# A table of maximum shift of a host atom and defect formation energy for oxygen interstitials

For 17 oxygen interstitials, the maximum shift of a host atom and defect formation energy were calculated with SevenNet-0 in SevenNet 0.13.0, and the table gathers the results.

| crystal | crystal structure | defect | max. shift of a host atom (Å) | defect formation energy (eV) |
|---|---|---|---|---|
| TiPd3 | Cu3Au type | O interstitial, cell of 33 atoms | 0.166 | -0.554 |
| Si6Ge3Sn | Imm2 | O interstitial, cell of 31 atoms | 0.461 | -2.547 |
| Al2GaInO6 | R3 | O interstitial, cell of 41 atoms | 0.748 | 2.281 |
| La3YO6 | P3m1 | O interstitial, cell of 31 atoms | 0.710 | 0.289 |
| TiPtGe | R3m | O interstitial, −0.5% biaxial strain in the (111) plane, cell of 25 atoms | 0.326 | -0.177 |
| Ti5Al2C3 | R-3m | O interstitial, cell of 41 atoms | 0.070 | -2.740 |
| Zr3TiO8 | I-42m | O interstitial, cell of 25 atoms | 0.856 | 1.949 |
| Si3GeO8 | C2 | O interstitial, cell of 25 atoms | 0.643 | 2.008 |
| In | fcc | O interstitial, cell of 28 atoms | 0.163 | -1.983 |
| TaN | NiAs type | O interstitial, cell of 37 atoms | 0.753 | 0.417 |
| Nb5Sb4 | I4/m | O interstitial, cell of 28 atoms | 0.295 | -3.493 |
| Hf5CN4 | R-3m | O interstitial, cell of 31 atoms | 0.359 | -1.471 |
| Al3CuRu2 | P4/mmm | O interstitial, cell of 25 atoms | 0.236 | -1.226 |
| ZnS | zinc blende | O interstitial, cell of 33 atoms | 0.454 | 0.131 |
| In4As3P | P-43m | O interstitial, cell of 33 atoms | 0.724 | -1.227 |
| ZrN | NiAs type | O interstitial, cell of 37 atoms | 0.287 | -0.946 |
| ZrTi3O8 | Cm | O interstitial, cell of 49 atoms | 0.733 | 1.162 |

At the top stands the O interstitial in Zr3TiO8, whose maximum shift of a host atom of 0.856 Å is the largest in the table. At the other end lies the O interstitial in Ti5Al2C3, at 0.070 Å. Crystals with a higher defect formation energy tend to have a larger maximum shift of a host atom as well. One pair that goes against it is the O interstitial in TiPd3 and the O interstitial in Si6Ge3Sn. Although the O interstitial in TiPd3 has the higher defect formation energy, -0.554 eV compared with -2.547 eV, its maximum shift of a host atom of 0.166 Å is smaller than the 0.461 Å of the O interstitial in Si6Ge3Sn. All defects here carry no charge. Their energies assume that atoms are exchanged with the pure elements.